**Computed values of surface energy, band gap and ionisation energy for films that contain tin**

The surface energy, band gap and ionisation energy of 17 films that contain tin were calculated with PBE by means of Quantum ESPRESSO. The values are reported in the table below.

| crystal | crystal structure | film | surface energy (J/m²) | band gap (eV) | ionisation energy (eV) |
|---|---|---|---|---|---|
| MgSnO3(0001) | R-3 | 9.5 Å | 0.84 | 2.9 | 6.10 |
| Cs2SnCl6(111) | Fm-3m | 6.2 Å | 0.06 | 2.9 | 6.84 |
| HfSnO4(001) | P2/c | 7.9 Å | 1.19 | 2.1 | 5.94 |
| Na4SnS4(001) | P-42_1c | 7.0 Å | 0.35 | 2.1 | 5.89 |
| Cd2SnF6(100) | I4/mmm | 4.0 Å | 0.25 | 1.8 | 6.01 |
| SnS2(110) | I-42d | 8.7 Å | 0.49 | 1.5 | 6.57 |
| ScSnSe2I(100) | I-4m2 | 9.0 Å | 0.15 | 1.4 | 5.66 |
| Si2GeSnC2(010) | Cm | 3.5 Å | 0.75 | 1.3 | 4.98 |
| SnPbTeSe(11-20) | R3m | 8.9 Å | 0.20 | 0.9 | 4.65 |
| Cs2SnI4Br2(101) | I4/mmm | 6.8 Å | 0.04 | 0.8 | 5.72 |
| Ge2SnTe2Se(11-20) | P3m1 | 6.3 Å | 0.32 | 0.6 | 4.85 |
| Sn3PbO8(010) | Cmmm | 6.9 Å | 0.71 | 0.6 | 7.60 |
| MgSnBi2(11-20) | R3m | 4.8 Å | 0.27 | 0.6 | 4.64 |
| SnPbSeS(11-20) | R3m | 6.4 Å | 0.35 | 0.5 | 4.38 |
| ScAuSn(110) | half-Heusler | 4.6 Å | 1.11 | 0.4 | 4.13 |
| SnTe(001) | rock salt | 9.6 Å | 0.20 | 0.3 | 4.19 |
| SrSnN2(100) | P4/nmm | 8.0 Å | 0.78 | 0.2 | 3.69 |

The band gap and the ionisation energy are broadly related in the same sense, a larger band gap usually going with a higher ionisation energy. Comparison of Na4SnS4(001) with Sn3PbO8(010) shows a departure from this pattern. The band gap of Na4SnS4(001) is larger (2.1 eV compared with 0.6 eV), whereas its ionisation energy is lower (5.89 eV compared with 7.60 eV). A mean band gap of 1.9 eV is obtained for the 3 crystals that contain oxygen, as compared with 1.1 eV for the others.